Listed below are the mean nearest-neighbour distance and work function of 11 films that contain hafnium. All values were obtained from PBEsol calculations in the unnamed code.

\begin{tabular}{lrrrr}
\hline
crystal & crystal structure & film & mean nearest-neighbour distance (Å) & work function (eV) \\
\hline
ZrHfCO(11-20) & R3m & 9.7 Å & 2.1965 & 3.18 \\
HfTiSi3Ge(100) & C2 & 8.6 Å & 2.5604 & 4.11 \\
HfMoN2(11-20) & P-6m2 & 7.4 Å & 2.0921 & 3.97 \\
HfCoNiSi2(010) & C2/m & 3.7 Å & 2.2921 & 4.71 \\
Hf2Pd(100) & I4/mmm & 9.8 Å & 2.7735 & 3.76 \\
HfTi(010) & Cm & 6.1 Å & 2.8144 & 3.27 \\
ZrHfN(100) & Pmn2\_1 & 6.5 Å & 2.1201 & 3.21 \\
Hf2Au(110) & – & 9 Å, Au at the surface & 2.8539 & 3.94 \\
HfTa4C5(100) & C2/m & 9.1 Å & 2.1045 & 4.46 \\
HfVN2(11-20) & P-6m2 & 4.4 Å & 1.9323 & 3.62 \\
ZrHfAg(001) & – & 12 Å, Hf at the surface & 2.9440 & 3.93 \\
\hline
\end{tabular}

Of the crystals in the table, ZrHfAg(001) has the largest mean nearest-neighbour distance (2.9440 Å) and HfVN2(11-20) the smallest mean nearest-neighbour distance (1.9323 Å). Sorting the crystals by mean nearest-neighbour distance does not produce any clear ordering in work function. The mean nearest-neighbour distance is almost equal for ZrHfN(100) and HfTa4C5(100), at 2.1201 Å and 2.1045 Å. The work function, in contrast, is 3.21 eV for ZrHfN(100) and 4.46 eV for HfTa4C5(100).